**A table of density and volume per atom for crystals that contain titanium**

This table gives calculated values of density and volume per atom for 19 crystals that contain titanium. The calculations were done with PBE in VASP 6.6.1. The mean atomic mass is fixed by the formula alone, so it does not depend on the calculations.

| crystal | structure | mean atomic mass (u) | density (g/cm³) | volume per atom (Å³) |
|---|---|---|---|---|
| Ti2Os | I4_1/amd | 95.32 | 9.1 | 17.38 |
| Ti4Bi2Te | P-4m2 | 105.29 | 7.8 | 22.49 |
| TiNbTe3 | P-31m | 104.71 | 6.9 | 25.34 |
| TiRu3O8 | Immm | 39.92 | 6.2 | 10.74 |
| TiSn2Te4 | P4/mmm | 113.67 | 6.0 | 31.29 |
| TiTe2 | C2/m | 101.02 | 6.0 | 27.90 |
| TiMoSe4 | P2/m | 76.62 | 5.5 | 23.10 |
| Ti2SiSe2 | P4/mbm | 56.35 | 5.4 | 17.20 |
| Ti2NbB3 | P-3m1 | 36.84 | 5.2 | 11.83 |
| Zr2TiB2 | I4/mmm | 50.39 | 4.9 | 16.93 |
| TiNiS2 | P-6m2 | 42.67 | 4.9 | 14.42 |
| Ti3Al | Cu3Au type | 42.65 | 4.3 | 16.62 |
| TiAl | WC type | 37.42 | 3.7 | 16.71 |
| TiB2 | fluorite | 23.16 | 3.5 | 11.02 |
| TiB2 | Immm | 23.16 | 3.4 | 11.26 |
| TiAl | rock salt | 37.42 | 3.4 | 18.51 |
| TiCl2F | Cmm2 | 34.44 | 3.2 | 17.78 |
| NaTi2 | cubic Laves | 39.57 | 3.1 | 21.54 |
| Ti2C5 | P-6m2 | 22.26 | 2.9 | 12.90 |

Of the crystals in the table, Ti2Os has the highest density, at 9.1 g/cm³, and Ti2C5 has the lowest, at 2.9 g/cm³. Broadly speaking, where the density is higher, the mean atomic mass is higher as well. Compare Ti2Os with TiSn2Te4. Although Ti2Os has the higher density of the two (9.1 g/cm³ and 6.0 g/cm³), its mean atomic mass of 95.32 u is lower than the 113.67 u of TiSn2Te4. TiSn2Te4 has heavier atoms than Ti2Os, yet it is the less dense of the two. Its atoms take up more room, at 31.29 Å³ compared with 17.38 Å³, and since density is mean atomic mass over volume per atom, that is enough to account for it. We see this again for TiRu3O8 and Ti2SiSe2. Here TiRu3O8 has the higher density, 6.2 g/cm³ compared with 5.4 g/cm³ for Ti2SiSe2. Even so, its mean atomic mass is lower, at 39.92 u as opposed to 56.35 u. Why is Ti2SiSe2 less dense than TiRu3O8 when its atoms are heavier? Its volume per atom is 17.20 Å³, against 10.74 Å³ for TiRu3O8. Density is the mean atomic mass divided by the volume per atom, so the extra room more than makes up for the extra mass. If we pick out the 4 crystals that contain tellurium, their average density is 6.7 g/cm³. For the others, it is 4.6 g/cm³.